The following table gives volume per atom and formation energy for 14 crystals that contain tellurium. These are calculated values, obtained with VASP at the rev-vdW-DF2 level.

| crystal | structure | volume per atom (Å³) | formation energy (eV/atom) |
|---|---|---|---|
| GaInTe2 | P3m1 | 33.3 | -0.29 |
| GaGeTe3 | P-31m | 30.0 | -0.10 |
| FeBiSbTe4 | R3m | 29.8 | 0.00 |
| TaNbW2Te8 | P-6m2 | 26.1 | -0.20 |
| TaWMo2Te8 | P3m1 | 25.8 | -0.21 |
| NbW3Te8 | Pm | 25.7 | -0.17 |
| Zr2TeSeS2 | P2/m | 25.3 | -1.41 |
| Mo4Te7Se | Pm | 24.8 | -0.30 |
| W4Te7S | P3m1 | 24.4 | -0.13 |
| Mo2Te3Se | Pmm2 | 24.2 | -0.35 |
| TiTeSe2 | Pm | 23.0 | -0.74 |
| NbW3Te3Se5 | P3m1 | 22.7 | -0.42 |
| Mg2Mn2Te2SeS | P4mm | 22.0 | -0.60 |
| W2TeS3 | Pmn2_1 | 20.1 | -0.71 |

Of the crystals listed, GaInTe2 has the largest volume per atom (33.3 Å³) and W2TeS3 the smallest (20.1 Å³). Crystals whose formation energy is higher mostly show a larger volume per atom as well. This does not hold for every pair. W4Te7S has the higher formation energy (-0.13 eV/atom against -0.29 eV/atom for GaInTe2), yet its volume per atom is smaller: 24.4 Å³ against 33.3 Å³. Splitting the table, the 4 crystals that contain sulfur give a mean volume per atom of 22.9 Å³ and the others 26.5 Å³.